### Bulk modulus, density and mean nearest-neighbour distance of crystals of space group P3m1

The table lists the bulk modulus, density and mean nearest-neighbour distance of 9 crystals of space group P3m1, calculated with PET-MAD-S 1.6 in UPET 0.3.1.

```json
[
  {"crystal": "Ge2Pb9C", "bulk modulus (GPa)": 35.52, "density (g/cm³)": 8.142, "mean nearest-neighbour distance (Å)": 2.7064},
  {"crystal": "AlGa3In2Sb6", "bulk modulus (GPa)": 46.18, "density (g/cm³)": 5.340, "mean nearest-neighbour distance (Å)": 2.6879},
  {"crystal": "CuAuSnBi", "bulk modulus (GPa)": 81.59, "density (g/cm³)": 11.058, "mean nearest-neighbour distance (Å)": 2.7021},
  {"crystal": "CdSiAs2", "bulk modulus (GPa)": 58.39, "density (g/cm³)": 4.838, "mean nearest-neighbour distance (Å)": 2.4066},
  {"crystal": "Cd3TeSeS", "bulk modulus (GPa)": 46.16, "density (g/cm³)": 5.384, "mean nearest-neighbour distance (Å)": 2.6325},
  {"crystal": "Ga5In3As4N4", "bulk modulus (GPa)": 88.28, "density (g/cm³)": 5.935, "mean nearest-neighbour distance (Å)": 2.2043},
  {"crystal": "Al3SbAsP", "bulk modulus (GPa)": 64.22, "density (g/cm³)": 3.534, "mean nearest-neighbour distance (Å)": 2.4558},
  {"crystal": "TiMo3CN3", "bulk modulus (GPa)": 257.10, "density (g/cm³)": 8.035, "mean nearest-neighbour distance (Å)": 2.1548},
  {"crystal": "Ga3SbPN", "bulk modulus (GPa)": 77.35, "density (g/cm³)": 5.297, "mean nearest-neighbour distance (Å)": 2.2080}
]
```

In general, where the bulk modulus is higher, the mean nearest-neighbour distance is smaller. CuAuSnBi and CdSiAs2 go the other way. CuAuSnBi has the higher bulk modulus, 81.59 GPa against 58.39 GPa, and still its mean nearest-neighbour distance is larger, 2.7021 Å against 2.4066 Å. Splitting the table, the 3 crystals that contain nitrogen give a mean bulk modulus of 140.91 GPa, the remaining ones 55.34 GPa.